Table of minimum direct gap and ionisation energy: films with (010) faces

Logged here are 6 films with (010) faces with their minimum direct gap and ionisation energy, computed at the WC level using Quantum ESPRESSO. The crystal structures had been relaxed beforehand with r2SCAN.

| crystal | crystal structure | film | minimum direct gap (eV) | ionisation energy (eV) |
|---|---|---|---|---|
| ZnWO4(010) | P2/c | 11.4 Å | 3.2 | 7.22 |
| Ta2O5(010) | Cmmm | 19.5 Å | 2.0 | 5.62 |
| Cd2HgTe2S(010) | Imm2 | 4.5 Å | 1.4 | 5.25 |
| OsP2(010) | Pnnm | 5.9 Å | 0.4 | 5.11 |
| Ga2InAs3(010) | Imm2 | 18.7 Å | 0.5 | 4.84 |
| Mg2TaN3(010) | C2/m | 9.2 Å | 0.6 | 4.64 |

Of the crystals listed, ZnWO4(010) has the largest minimum direct gap, at 3.2 eV, whilst OsP2(010) has the smallest, at 0.4 eV. Where the ionisation energy is higher, the minimum direct gap is mostly larger as well, though not in every case. OsP2(010) goes against this: its ionisation energy is higher than that of Mg2TaN3(010) (5.11 eV against 4.64 eV), yet its minimum direct gap is smaller (0.4 eV against 0.6 eV).